I calculated the distance to the site's neighbours, change in volume per atom and density of states near the Fermi level of 8 point defects in crystals that contain oxygen with PBEsol in VASP 6.6.1, and the results are in the table below.

| crystal | crystal structure | defect | mean distance to neighbours (Å) | change in volume (%) | DOS within 0.4 eV of the Fermi level (states/eV per atom) |
|---|---|---|---|---|---|
| IrO2 | P4_2/mnm | W-doped, cell of 24 atoms | 1.9508 | 1.09 | 0.457 |
| ZnCuO2 | R3m | 14.3% In | 2.0721 | 2.63 | 0.565 |
| LiTiO2 | R-3m | Zn-doped, cell of 28 atoms | 2.0952 | 1.28 | 0.356 |
| La2BiO2 | I4/mmm | 10% Lu | 2.1878 | -1.91 | 0.172 |
| BaBiO3 | C2/m | 8.33% C | 2.2104 | -0.04 | 0.191 |
| Hf2CO | R-3m | 25% N | 2.2222 | -1.07 | 0.268 |
| Zr3O | R-3c | B-doped, cell of 32 atoms | 2.3181 | 1.34 | 0.696 |
| Mg2Ag2CO | R3m | N-doped, −0.8% biaxial strain in the (0001) plane, cell of 24 atoms | 2.4693 | 2.29 | 0.275 |

ZnCuO2 with 14.3% In has the largest change in volume per atom in the table, 2.63 %, and La2BiO2 with 10% Lu the smallest, -1.91 %. There is a general tendency for the density of states near the Fermi level and the change in volume per atom to rise together, though not in every case. Compare W-doped IrO2 and N-doped Mg2Ag2CO: the density of states near the Fermi level is higher for W-doped IrO2 (0.457 states/eV per atom, against 0.275 states/eV per atom), but the change in volume per atom is smaller (1.09 %, against 2.29 %).